For 14 crystals of two elements, the table gives the density and mean nearest-neighbour distance as calculated with RPBE in VASP.

```
crystal  structure  density (g/cm³)  mean nearest-neighbour distance (Å)
Si11Sn          Cm             2.70                                2.390
RhIr          Pmmm            16.92                                2.731
Al2Si       P6_222             2.81                                2.753
TaN         I4_1md            14.58                                2.237
ReO3        P6_322             8.09                                1.924
W3Mo         Fm-3m            16.71                                2.754
TiCu        P4/nmm             6.21                                2.635
HfO2        Pca2_1            10.11                                2.076
LaN      rock salt             6.66                                2.671
VC       rock salt             5.72                                2.091
Ta2C     CdI2 type            14.61                                2.206
B13C2         R-3m             2.40                                1.648
PdTe2    CdI2 type             7.62                                2.751
LiBi        P4/mmm             7.20                                3.231
```

For these crystals, the density gives no clear indication of the mean nearest-neighbour distance. In the table, LiBi has the largest mean nearest-neighbour distance, at 3.231 Å, and B13C2 has the smallest mean nearest-neighbour distance, at 1.648 Å.